**Density of states near the Fermi level, maximum atomic spin moment and Fermi velocity across crystals with the Heusler structure**

Here are 12 crystals with the Heusler structure, each with its density of states near the Fermi level, maximum atomic spin moment and Fermi velocity as calculated with WC in SIESTA. The geometries used here had been relaxed with PBEsol first.

| crystal | DOS within 0.2 eV of the Fermi level (states/eV per atom) | max. spin moment of an atom (μB) | mean Fermi velocity (×10⁵ m/s) |
|---|---|---|---|
| Co2ReSi | 1.705 | 1.018 | 1.6 |
| CrAlCo2 | 0.956 | 1.493 | 1.3 |
| MnInNi2 | 0.662 | 3.617 | 4.7 |
| MnNi2Sn | 0.628 | 3.641 | 4.6 |
| FeRu2Sn | 0.613 | 3.169 | 3.5 |
| MnPt2Sb | 0.549 | 3.918 | 5.7 |
| VAlCo2 | 0.520 | 0.857 | 2.4 |
| MnRh2Ge | 0.499 | 3.613 | 3.9 |
| MnCu2Sb | 0.446 | 3.667 | 4.5 |
| MnPd2Sb | 0.388 | 3.974 | 5.7 |
| MnAg2Sn | 0.310 | 4.153 | 7.5 |
| MnCo2Si | 0.301 | 2.855 | 5.1 |

The largest maximum atomic spin moment belongs to MnAg2Sn (4.153 μB), the smallest maximum atomic spin moment to VAlCo2 (0.857 μB). As a rule, a higher Fermi velocity comes with a larger maximum atomic spin moment here, with some exceptions. MnCo2Si and MnCu2Sb are an exception. MnCo2Si has a higher Fermi velocity than MnCu2Sb (5.1 ×10⁵ m/s and 4.5 ×10⁵ m/s), but a smaller maximum atomic spin moment (2.855 μB and 3.667 μB).